**Table of work function and mean nearest-neighbour distance for films with (010) faces**

For 13 films with (010) faces I calculated the work function and mean nearest-neighbour distance with PBE in the unnamed code. The results are in the table that follows.

```
crystal	crystal structure	film	work function (eV)	mean nearest-neighbour distance (Å)
FeB(010)	–	7 Å, Fe at the surface	4.80	1.932
LuRuB4(010)	Pbam	11.4 Å	4.50	1.952
NiIrSi2(010)	Pmc2_1	17.9 Å	4.69	2.333
CoNiGe2(010)	Pmn2_1	16.0 Å	4.64	2.355
NiPtSiGe(010)	–	12 Å, Pt at the surface	4.69	2.372
Cu2GeSe3(010)	Imm2	11.9 Å	4.77	2.374
AlNiCu(010)	Cm	5.5 Å	4.32	2.413
TiSi(010)	–	9 Å, Si at the surface	3.91	2.461
FeNi(010)	Cmmm	16.1 Å	4.59	2.492
Fe3Co2Pt(010)	Cmmm	11.7 Å	4.62	2.495
ZrWSi2(010)	Pmc2_1	20.0 Å	3.46	2.535
Al6CuAg(010)	–	12 Å, Cu at the surface	4.12	2.650
AuPdGe4Sn4(010)	–	12 Å, Ge at the surface	4.33	2.751
```

FeB(010) has the largest work function in the table, at 4.80 eV, and ZrWSi2(010) the smallest work function, at 3.46 eV. In general, a larger mean nearest-neighbour distance goes with a smaller work function in this set, with some exceptions. An example against the trend: Cu2GeSe3(010) has a larger mean nearest-neighbour distance than LuRuB4(010), 2.374 Å compared with 1.952 Å, and still a larger work function, 4.77 eV compared with 4.50 eV. A further counterexample is Fe3Co2Pt(010) compared with AlNiCu(010). The mean nearest-neighbour distance of Fe3Co2Pt(010) is larger (2.495 Å vs. 2.413 Å), while its work function of 4.62 eV is larger than the 4.32 eV I computed for AlNiCu(010).